For 9 crystals of space group C2/m that contain oxygen, the table gives the net spin moments per atom as calculated in VASP 6.6.1 at the HSE03 level. The geometries used here come from earlier relaxations with r2SCAN. The mean atomic mass is not a calculated result. It follows directly from the formula. Not all of these crystals are necessarily possible to make, and calculations of this kind cannot decide this. Some exist only on paper.

```
crystal,net moment per atom (μB),mean atomic mass (u)
LiVPO5,0.12,21.1
NaNiO2,0.25,28.4
CoH4Cl2O2,0.33,18.4
HfTi2MoO8,0.17,41.5
CuH4Cl2O2,0.11,18.9
FeRuBi2O6,0.60,67.1
HfTi2TaO8,0.08,48.6
HfTi2VO8,0.08,37.8
HfV3O8,0.25,38.3
```

In this table the net spin moment per atom and the mean atomic mass show no clear relation. The 3 crystals that contain titanium have a mean net spin moment per atom of 0.11 μB, the others a mean of 0.28 μB.